Fermi velocity and density of states near the Fermi level for a set of crystals that contain tin

This table lists the Fermi velocity and density of states near the Fermi level of 13 crystals that contain tin, which I calculated with PBE in CP2K 2026.2. The mean atomic mass follows from the chemical formula alone, so it is not a computed result.

```
crystal	mean Fermi velocity (×10⁵ m/s)	mean atomic mass (u)	DOS within 0.2 eV of the Fermi level (states/eV per atom)
MoGeSnC (P3m1)	4.03	75	0.35
SiSn2C (R3m)	3.87	69	0.20
InAuSn (P3m1)	10.29	144	0.46
ZrMoSnC (Pmm2)	2.83	79	0.95
CuAuPtSn (F-43m)	8.24	144	0.44
MoSnPbC (P3m1)	4.51	108	0.67
GeSnPbC (R3m)	7.87	103	0.44
CdCu2Sn (P-6m2)	9.40	90	0.47
MnAlPtSn (F-43m)	4.17	99	0.42
TaGeSnC (P3m1)	4.23	96	0.54
CaSn (Cmcm)	4.27	79	0.51
InSn (Cmme)	10.30	117	0.46
NiSnN2 (P3m1)	2.94	51	0.64
```

The Fermi velocity ranges from 2.83 ×10⁵ m/s for ZrMoSnC up to 10.30 ×10⁵ m/s for InSn. On the whole, a higher mean atomic mass goes with a higher Fermi velocity in this table.

This does not hold for MoSnPbC and CdCu2Sn: MoSnPbC has the higher mean atomic mass of the two, 108 u against 90 u, and still the lower Fermi velocity, 4.51 ×10⁵ m/s against 9.40 ×10⁵ m/s. Of the crystals in the table, 3 contain molybdenum. Their mean Fermi velocity is 3.79 ×10⁵ m/s, while the others average 6.56 ×10⁵ m/s.